This table collects distance to the site's neighbours and density of states near the Fermi level for 10 point defects in crystals that contain antimony, each calculated with PBEsol in VASP 6.6.1.

```
crystal   crystal structure                                                             defect  mean distance to neighbours (Å)  DOS within 0.4 eV of the Fermi level (states/eV per atom)
CoSbS                Pmn2_1                                         Nb-doped, cell of 24 atoms                            2.383                                                      0.228
MgAuSb                I-4m2  Si-doped, −2% biaxial strain in the (001) plane, cell of 24 atoms                            2.574                                                      0.135
GaIn2Sb3               P3m1                                         Zn-doped, cell of 24 atoms                            2.611                                                      0.151
GaInSbP                 R3m                                                             25% Cd                            2.612                                                      0.166
LiMgSb         half-Heusler                                         Bi-doped, cell of 24 atoms                            2.766                                                      0.202
In3Sb2As               P3m1                                                           16.7% Pb                            2.822                                                      0.168
BiSbTe3                C2/m                                                            8.33% P                            2.838                                                      0.342
AuSb2                  Pa-3                                         Bi-doped, cell of 24 atoms                            2.876                                                      0.407
BiSb3                   R3m                                         Ga-doped, cell of 28 atoms                            2.972                                                      0.285
Ag3Sb                  Pmmn                                                           16.7% Pb                            3.296                                                      0.313
```

Of all entries, Bi-doped AuSb2 has the highest density of states near the Fermi level (0.407 states/eV per atom) and Si-doped MgAuSb the lowest (0.135 states/eV per atom). On the whole, distance to the site's neighbours follows density of states near the Fermi level: where the density of states near the Fermi level is higher, the distance to the site's neighbours tends to be larger. Nb-doped CoSbS and GaInSbP with 25% Cd go against this: Nb-doped CoSbS has the higher density of states near the Fermi level of the two (0.228 states/eV per atom against 0.166 states/eV per atom), yet its distance to the site's neighbours is smaller, 2.383 Å against 2.612 Å. A mean density of states near the Fermi level of 0.162 states/eV per atom holds for the 3 crystals that contain indium, against 0.273 states/eV per atom for the rest.